Results for films with (110) faces that contain nitrogen: minimum direct gap and electron affinity

For 15 films with (110) faces that contain nitrogen, the minimum direct gap and electron affinity were calculated with GPAW at the PBE level. The results are given in the table. The calculations were based on structures relaxed in advance with PBEsol.

```
crystal          crystal structure                     film  minimum direct gap (eV)  electron affinity (eV)
Li4PC2N3(110)                 Amm2                    4.0 Å                      3.3                    1.61
ZrNF(110)             half-Heusler                    7.3 Å                      3.3                    1.97
ScAlGaN3(110)                 I4mm                    6.5 Å                      1.5                    2.62
MgSiN2(110)                      –  10 Å, Mg at the surface                      2.8                    2.64
Si2N2O(110)                      –    9 Å, N at the surface                      3.9                    3.02
LiZnN(110)            half-Heusler                   10.3 Å                      0.6                    3.04
Mg2Si3GeN6(110)                  –  10 Å, Ge at the surface                      2.5                    3.22
Mg2HgSi3N6(110)                  –  10 Å, Hg at the surface                      2.4                    3.41
GaAlN2(110)                      –  10 Å, Al at the surface                      1.4                    3.57
BN(110)                          –    8 Å, B at the surface                      3.0                    4.01
B3P2N(110)                       –   10 Å, N at the surface                      0.7                    4.05
GaN(110)               zinc blende                   11.1 Å                      1.7                    4.15
InAlN2(110)                  I-42d                   10.0 Å                      1.3                    4.24
InN(110)               zinc blende                    8.8 Å                      0.5                    4.71
BC2N(110)                   P222_1                   10.2 Å                      0.3                    5.14
```

Of all entries, Si2N2O(110) has the largest minimum direct gap and BC2N(110) the smallest, with 3.9 eV and 0.3 eV respectively. Crystals with a larger minimum direct gap tend to have a smaller electron affinity. BN(110) goes against this: its minimum direct gap is larger than that of ScAlGaN3(110) (3.0 eV against 1.5 eV), yet its electron affinity is larger (4.01 eV against 2.62 eV).